## Calculated maximum atomic spin moment and gap between filled and empty levels of point defects in crystals that contain oxygen

Calculations with AK13 in VASP gave maximum atomic spin moment and gap between filled and empty levels for 6 point defects in crystals that contain oxygen. The results are listed below. The structures used here come from a relaxation with HSE06. That step came first.

```
crystal   crystal structure                      defect  max. spin moment of an atom (μB)  gap between filled and empty levels (eV)
Y2Si2O7              P2_1/m   H-doped, cell of 44 atoms                             0.175                                       3.4
Sc2O3                  C2/m   P-doped, cell of 45 atoms                             0.355                                       1.2
LuVO4              I4_1/amd   P-doped, cell of 36 atoms                             0.413                                       1.2
MgTa2O6            P4_2/mnm   P-doped, cell of 36 atoms                             0.428                                       1.8
HfO2               P4_2/nmc   V-doped, cell of 48 atoms                             1.011                                       0.9
In2Si2O7               C2/m  Mn-doped, cell of 33 atoms                             3.864                                       1.1
```

The gap between filled and empty levels is largest for H-doped Y2Si2O7 (3.4 eV) and smallest for V-doped HfO2 (0.9 eV). Sorted by gap between filled and empty levels, the crystals show a mostly falling maximum atomic spin moment. A crystal with a larger gap between filled and empty levels usually has a smaller maximum atomic spin moment. P-doped MgTa2O6 does not follow this. Its gap between filled and empty levels is larger than that of P-doped Sc2O3, 1.8 eV against 1.2 eV. Yet its maximum atomic spin moment is larger: 0.428 μB against 0.355 μB.